The following table contains electron affinity and minimum direct gap for 10 films that contain oxygen. The values were calculated with the unnamed plane-wave code at the HSEsol level. The geometries used here had been relaxed with r2SCAN.

| crystal | crystal structure | film | electron affinity (eV) | minimum direct gap (eV) |
|---|---|---|---|---|
| Mg3Zn2CdO6(10-10) | P31m | 5.0 Å | 3.341 | 3.6 |
| CdO(001) | P4_2/mnm | 7.2 Å | 4.832 | 1.8 |
| LiNbO3(001) | C2/c | 14.7 Å | 3.119 | 4.1 |
| ThSiO4(110) | I4_1/amd | 5.0 Å | 2.591 | 5.3 |
| MgTiO3(0001) | R-3 | 4.6 Å | 0.966 | 5.1 |
| TaVO5(010) | P2_1/m | 7.5 Å | 4.622 | 3.3 |
| MgZnO2(010) | C2/m | 6.0 Å | 3.233 | 2.6 |
| MgZn4O5(100) | C2/m | 4.3 Å | 4.697 | 1.1 |
| NaIO4(001) | I4_1/a | 11.4 Å | 5.567 | 4.0 |
| TiZnO3(0001) | R-3 | 9.2 Å | 2.591 | 5.0 |

Of all entries, the electron affinity is largest for NaIO4(001) (5.567 eV) and smallest for MgTiO3(0001) (0.966 eV). Where the minimum direct gap is larger, the electron affinity is, as a rule, smaller. Against this trend, the electron affinity of NaIO4(001) (5.567 eV) is larger than that of MgZnO2(010) (3.233 eV), even though the minimum direct gap of NaIO4(001) (4.0 eV) is larger than that of MgZnO2(010) (2.6 eV).